**Crystals of four elements: calculated effective hole mass, volume per atom and density**

The table gives the effective hole mass, volume per atom and density of 11 crystals of four elements, all of which I computed at the LDA level using the unnamed plane-wave code. Whether all of these crystals can actually be made is not addressed by the calculations, and some of them exist only on paper.

```
crystal      structure  hole mass (mₑ)  volume per atom (Å³)  density (g/cm³)
Cs2MgPbBr6        Pmm2             0.3                 34.07            4.761
MgZn3Be2Se6       P31m             0.4                 20.27            4.864
ScInCdO4           R3m             2.0                 13.20            6.042
BaHfTi2O7         Imma             0.7                 11.80            6.699
Ga2In3As2P3       Imm2             0.1                 23.57            5.119
Ca2TaBiO6         I4/m             0.5                 13.53            6.945
Sc2AlInN4         Pmmm             0.4                 10.58            5.644
Zn3BeCd4Se8         Pm             0.2                 23.46            5.691
LaLuAl2O6        I-42m             1.0                 10.03            7.678
Ti2AlPt2P          R3m             0.9                 16.53            9.106
Mg2ZnCdO4         P3m1             1.1                 12.37            4.873
```

Crystals with a larger volume per atom tend to have a smaller effective hole mass. An exception: Ti2AlPt2P has a larger volume per atom than Sc2AlInN4 (16.53 Å³ against 10.58 Å³), yet its effective hole mass of 0.9 mₑ is larger than the 0.4 mₑ of Sc2AlInN4. Averaged over the 5 crystals that contain oxygen, the effective hole mass is 1.1 mₑ. The remaining crystals average 0.4 mₑ.